We now look at 8 crystals that contain silicon. Their Young's modulus and minimum optical phonon frequency, as given below, come from PET-MAD-S 1.6 calculations carried out in UPET 0.3.1.

| crystal | structure | Young's modulus (GPa) | min. optical phonon at Γ (cm⁻¹) |
|---|---|---|---|
| HfPtSi | Pnma | 219.52 | 69.92 |
| SnSiO4 | Cmmm | 353.25 | 153.39 |
| Ru4Si3Ge | R3 | 181.62 | 125.21 |
| Si4GePb | Imm2 | 99.74 | 65.84 |
| Si8GeC3 | Cm | 141.86 | 68.84 |
| PdPtSi | Amm2 | 111.41 | 43.96 |
| SiGeSn2O8 | C2/m | 321.90 | 131.88 |
| TiVSi2 | R-3m | 155.97 | 231.49 |

There is a general tendency for the minimum optical phonon frequency to be higher in crystals whose Young's modulus is higher. Compare HfPtSi with TiVSi2. Although the Young's modulus of HfPtSi (219.52 GPa) is higher than that of TiVSi2 (155.97 GPa), the minimum optical phonon frequency of HfPtSi (69.92 cm⁻¹) is lower than that of TiVSi2 (231.49 cm⁻¹). The minimum optical phonon frequency ranges from 43.96 cm⁻¹ for PdPtSi up to 231.49 cm⁻¹ for TiVSi2.